This table lists the Poisson's ratio, transverse speed of sound and minimum optical phonon frequency of 11 crystals that contain aluminium. The values were calculated with PET-OMAD-S in UPET 0.3.1.

```
crystal	structure	Poisson's ratio	transverse speed of sound (km/s)	min. optical phonon at Γ (cm⁻¹)
BaSrAlGa3	P3m1	0.218	2.375	61
YSc2AlN4	P2/m	0.228	5.167	-107
Al2GaAs2N	Imm2	0.261	3.340	91
Al4Sb3As	P-43m	0.264	2.711	71
AlCuW	Imma	0.281	2.977	87
Al4GaIn2N7	Imm2	0.288	4.110	78
Hf3Nb2Al3	P6_3/mcm	0.313	2.376	41
Sc2AlGaN4	P3m1	0.332	3.869	103
Sc3Al2InN6	Cm	0.335	3.706	98
YAlIn2N4	Pm	0.341	2.916	84
AlIn4Sb4As	R-3m	0.347	1.661	41
```

Among these crystals, the Poisson's ratio is highest for AlIn4Sb4As, with 0.347. It is lowest for BaSrAlGa3, with 0.218. Knowing the Poisson's ratio of a crystal in this table does not help much to guess its minimum optical phonon frequency. The mean Poisson's ratio differs between two groups. It is 0.328 for the 4 crystals that contain indium. It is 0.271 for the others. A negative entry in this table should be read as an imaginary frequency. If a structure has an imaginary frequency, it is not stable in this form.